## Calculated distance to the site's neighbours and change in volume per atom of point defects in crystals that contain oxygen

We start with a table of 20 point defects in crystals that contain oxygen. Its columns show the distance to the site's neighbours and change in volume per atom, each calculated with SIESTA at the vdW-DF-cx level.

```
crystal    crystal structure                      defect  mean distance to neighbours (Å)  change in volume (%)
Ir3WO8                  Cmmm   N-doped, cell of 24 atoms                            1.914                  0.04
TaIrO4                Pmn2_1   V-doped, cell of 24 atoms                            2.023                 -1.44
La2O3                   Ia-3   Y-doped, cell of 40 atoms                            2.320                 -1.22
LiInO                 P4/mmm   F-doped, cell of 24 atoms                            2.283                  1.38
Ca3SnO                 Pm-3m  Ge-doped, cell of 40 atoms                            3.347                 -0.78
NbVMoO8                   Cm                     12.5% F                            2.103                  1.60
Ba2TiRuO6             P4/mmm                     16.7% H                            1.976                  1.76
Cd4SiGeO8               P3m1                     6.25% F                            1.694                  2.21
SrBi2O4                 C2/m                     12.5% S                            2.555                 14.44
SnO                   P4/nmm                      25% Sb                            2.233                 -5.31
KLaTi2O6              P4/mmm                    8.33% Cl                            2.374                  5.83
Ag2O                   Pn-3m   N-doped, cell of 24 atoms                            2.003                 -0.94
MgZn3O4                   Pm                    8.33% Al                            1.824                  0.28
Zn3AlInO6                R3m                    4.17% Cl                            2.357                  3.05
Ta2O5                   Cmmm                       10% N                            1.934                  1.18
TiSiO4                   I-4  Ag-doped, cell of 24 atoms                            2.007                -12.90
MgRh2O4               spinel  Ir-doped, cell of 28 atoms                            2.067                  0.44
SrTiO3                  Imma                     16.7% F                            2.128                  2.61
Hf3SnO8                 Immm  Al-doped, cell of 24 atoms                            1.984                 -2.59
CdCu2SnO4               C2/m                      25% Zn                            1.901                  2.25
```

In this table, the distance to the site's neighbours and the change in volume per atom show no clear relation to each other. Although V-doped TaIrO4 and Ag-doped TiSiO4 are almost level in distance to the site's neighbours (2.023 Å against 2.007 Å), the change in volume per atom of V-doped TaIrO4 is -1.44 % and that of Ag-doped TiSiO4 is -12.90 %.